# Calculated maximum shift of a host atom, maximum gap near the Fermi level and outward shift of the neighbours of point defects in crystals that contain silicon

Calculations with PBEsol, carried out in GPAW 26.7.0, provide the maximum shift of a host atom, maximum gap near the Fermi level and outward shift of the neighbours of the 8 point defects in crystals that contain silicon listed below.

\begin{tabular}{lrrrrr}
\hline
crystal & crystal structure & defect & max. shift of a host atom (Å) & max. gap near the Fermi level (eV) & mean outward shift of neighbours (Å) \\
\hline
SiGeO4 & P1 & Si vacancy (site 2 of 2), cell of 23 atoms & 0.382 & 2.096 & -0.25 \\
Si3Ge3N8 & Pm & N vacancy (site 6 of 8), cell of 27 atoms & 0.193 & 1.185 & -0.05 \\
SiC5 & P3m1 & C vacancy (site 1 of 5), +0.75\% biaxial strain in the (0001) plane, cell of 53 atoms & 0.182 & 0.331 & 0.03 \\
SiGe5N8 & I-4 & Si-on-Ge antisite (site 1 of 2), cell of 28 atoms & 0.102 & 2.139 & -0.10 \\
SiC & P6\_3mc & C vacancy (site 2 of 2), cell of 31 atoms & 0.099 & 0.575 & -0.01 \\
Si7Ge & R3m & Ge-on-Si antisite (site 1 of 7), cell of 32 atoms & 0.041 & 0.413 & 0.03 \\
SiGe & zinc blende & Ge-on-Si antisite, cell of 32 atoms & 0.040 & 0.462 & 0.04 \\
Si3Ge & Pmm2 & Si-on-Ge antisite, +1\% biaxial strain in the (100) plane, cell of 32 atoms & 0.039 & 0.231 & -0.04 \\
\hline
\end{tabular}

The data indicate that outward shift of the neighbours and maximum gap near the Fermi level tend to move in opposite directions. A larger outward shift of the neighbours is mostly accompanied by a smaller maximum gap near the Fermi level. The tendency is not followed by the Ge-on-Si antisite in SiGe and the Si-on-Ge antisite in Si3Ge. Here the Ge-on-Si antisite in SiGe has the larger outward shift of the neighbours, 0.04 Å compared with -0.04 Å, while its maximum gap near the Fermi level of 0.462 eV is larger than the value of 0.231 eV for the Si-on-Ge antisite in Si3Ge. At 0.04 Å, the outward shift of the neighbours of the Ge-on-Si antisite in SiGe is the largest in this set. That of the Si vacancy in SiGeO4, at -0.25 Å, is the smallest.